Crystals that contain nickel: maximum atomic spin moment, degree of spin polarisation near the Fermi level, Fermi velocity and density of states near the Fermi level

The table lists 18 crystals that contain nickel. For each, it gives the maximum atomic spin moment, degree of spin polarisation near the Fermi level, Fermi velocity and density of states near the Fermi level. All values were calculated with SCAN in VASP. The geometries were not relaxed in this step. They had been relaxed with PBE before.

| crystal | max. spin moment of an atom (μB) | degree of spin polarisation (%) | mean Fermi velocity (×10⁵ m/s) | DOS within 0.2 eV of the Fermi level (states/eV per atom) |
|---|---|---|---|---|
| MnCoNiPt (P4mm) | 3.5 | 59 | 3.8 | 0.64 |
| Fe2NiPt (P3m1) | 3.0 | 65 | 3.3 | 0.90 |
| Ni3Pd (Pmmm) | 0.9 | 77 | 2.6 | 1.23 |
| FeCo2Ni (P4/mmm) | 3.0 | 62 | 4.2 | 0.68 |
| Ni3Pt (Cu3Au type) | 0.9 | 74 | 2.9 | 1.20 |
| CoNiPdPt (P4mm) | 2.2 | 70 | 3.7 | 0.98 |
| Al2CoNi (P4/mmm) | 0.8 | 16 | 6.5 | 0.35 |
| FeCoNiPt (Pmmm) | 3.2 | 29 | 4.9 | 0.44 |
| NiAg2Pt (P3m1) | 1.1 | 31 | 6.3 | 0.47 |
| MnFeNiPt (Pmmm) | 3.8 | 32 | 4.6 | 0.54 |
| NiPt (R-3m) | 1.1 | 8 | 7.6 | 0.38 |
| NiPd (R-3m) | 1.0 | 79 | 3.0 | 1.29 |
| Ni3Pt (Cmmm) | 0.9 | 63 | 3.2 | 0.87 |
| Ni2PdPt (I4/mmm) | 1.0 | 64 | 3.5 | 1.02 |
| NiPd (WC type) | 1.0 | 76 | 2.8 | 1.11 |
| MnFeNi2 (P4/mmm) | 3.7 | 55 | 4.3 | 0.67 |
| Ni3Pt (P-6m2) | 1.1 | 56 | 3.8 | 0.76 |
| Ni3Pt (Pmmm) | 0.9 | 72 | 2.8 | 1.17 |

There is an inverse trend here. Where the Fermi velocity is higher, the degree of spin polarisation near the Fermi level is mostly lower. Not every pair fits. CoNiPdPt has the higher Fermi velocity, 3.7 ×10⁵ m/s compared with 3.2 ×10⁵ m/s for Ni3Pt (Cmmm). Its degree of spin polarisation near the Fermi level, 70 %, is higher than the 63 % of Ni3Pt (Cmmm). Among these crystals, NiPt has the highest Fermi velocity. Ni3Pd has the lowest one.